**Crystals of space group P4/mmm that contain selenium: density and volume per atom**

For 14 crystals of space group P4/mmm that contain selenium, we calculated the density and volume per atom with PET-OMat-S in UPET 0.3.1, and the results are listed in the table. The mean atomic mass follows from the formula of each crystal and was not calculated.

| crystal | mean atomic mass (u) | density (g/cm³) | volume per atom (Å³) |
|---|---|---|---|
| PtGeTeSe | 118.6 | 9.088 | 21.67 |
| Cd3PtTeSe3 | 112.1 | 8.002 | 23.26 |
| InAgSe2 | 95.2 | 6.876 | 22.98 |
| Zn2TeSe | 84.3 | 6.402 | 21.87 |
| MgPbSe2 | 97.4 | 6.181 | 26.16 |
| La2SeS | 97.2 | 5.998 | 26.91 |
| KLaHf2Se6 | 100.9 | 5.949 | 28.16 |
| GeSnTeSe | 99.5 | 5.914 | 27.93 |
| ZnSnSeS | 73.8 | 5.521 | 22.19 |
| MgSnTeSe | 87.4 | 5.292 | 27.43 |
| MgZnSe2 | 61.9 | 5.095 | 20.18 |
| SeS | 55.5 | 4.587 | 20.10 |
| Mg2TeSe | 63.8 | 4.427 | 23.93 |
| Mg4P2Se | 34.0 | 2.591 | 21.80 |

The density runs from 2.591 g/cm³ for Mg4P2Se up to 9.088 g/cm³ for PtGeTeSe. On the whole, density and mean atomic mass move in the same direction here. Crystals with a higher density mostly show a higher mean atomic mass. A counterexample is InAgSe2, which has a higher density than KLaHf2Se6 (6.876 g/cm³ against 5.949 g/cm³) and still a mean atomic mass that is lower (95.2 u against 100.9 u). Why is KLaHf2Se6 less dense than InAgSe2 when its atoms are heavier? Its atoms occupy more space (28.16 Å³ against 22.98 Å³ per atom). With density given by mean atomic mass over volume per atom, this difference in volume decides the comparison. Averaged over the 5 crystals that contain magnesium, the density is 4.717 g/cm³, compared with 6.482 g/cm³ for the remaining ones.